## Results for sheets that contain selenium: electron affinity, ionisation energy, minimum direct gap and mean nearest-neighbour distance

The table below lists the electron affinity, ionisation energy, minimum direct gap and mean nearest-neighbour distance of 10 sheets that contain selenium, which I calculated with r2SCAN+rVV10 in VASP.

| crystal | form | electron affinity (eV) | ionisation energy (eV) | minimum direct gap (eV) | mean nearest-neighbour distance (Å) |
|---|---|---|---|---|---|
| Ge2TeSe | 2 layers | 3.46 | 4.431 | 1.0 | 2.6294 |
| Pb2TeSe | single layer | 3.32 | 4.494 | 1.2 | 2.9422 |
| Sn2TeSe | 2 layers | 3.50 | 4.529 | 1.0 | 2.8034 |
| PbSe | 3 layers | 3.25 | 4.567 | 1.3 | 2.8111 |
| SnSe | 2 layers | 3.49 | 4.639 | 1.5 | 2.7226 |
| HfTeSe | single layer | 4.75 | 4.979 | 1.0 | 2.7382 |
| GeSe | 2 layers | 3.55 | 4.995 | 1.5 | 2.5384 |
| WSe2 | 2 layers | 3.72 | 5.268 | 1.6 | 2.5290 |
| BiSbTe2Se | single layer | 4.40 | 5.318 | 1.2 | 3.0125 |
| HfSe2 | 4 layers | 5.04 | 5.888 | 1.8 | 2.6662 |

There was a general tendency for a higher ionisation energy to go with a larger electron affinity. This did not hold for PbSe compared with Ge2TeSe. With a higher ionisation energy of 4.567 eV against 4.431 eV, PbSe still had a smaller electron affinity, 3.25 eV against 3.46 eV. With almost equal ionisation energy, 4.979 eV for HfTeSe and 4.995 eV for GeSe, the two still differed clearly in electron affinity, 4.75 eV against 3.55 eV.